**Calculated density of states near the Fermi level, mean nearest-neighbour distance and formation energy across crystals of three elements**

For 9 crystals of three elements, the density of states near the Fermi level, mean nearest-neighbour distance and formation energy listed here were calculated with LDA, using GPAW. The mean atomic mass is given by the chemical formula alone and was not calculated.

| crystal | structure | DOS within 0.2 eV of the Fermi level (states/eV per atom) | mean atomic mass (u) | mean nearest-neighbour distance (Å) | formation energy (eV/atom) |
|---|---|---|---|---|---|
| VCrO4 | Cmmm | 0.408 | 28 | 1.879 | −2.459 |
| LaB2C2 | P4/mbm | 0.194 | 37 | 1.776 | −0.474 |
| Li2AlAg | Heusler | 0.290 | 37 | 2.641 | −0.180 |
| Al2CoNi | P4/mmm | 0.547 | 43 | 2.436 | −0.676 |
| InBP2 | P3m1 | 0.143 | 47 | 2.108 | 0.131 |
| TaNb2C3 | P-6m2 | 0.785 | 67 | 2.238 | −0.239 |
| TiTa2C3 | Immm | 0.297 | 74 | 2.171 | −0.826 |
| In3NiPd | P3m1 | 0.302 | 102 | 2.646 | −0.371 |
| Zr3Ag3Sn2 | P4mm | 0.417 | 104 | 2.879 | −0.298 |

- Of the crystals listed, Zr3Ag3Sn2 has the largest mean nearest-neighbour distance, 2.879 Å, and LaB2C2 the smallest, 1.776 Å.
- Crystals with a larger mean nearest-neighbour distance mostly have a higher mean atomic mass as well.
- For Li2AlAg, the mean nearest-neighbour distance of 2.641 Å exceeds the 2.171 Å of TiTa2C3, yet its mean atomic mass is lower, 37 u against 74 u, contrary to the trend.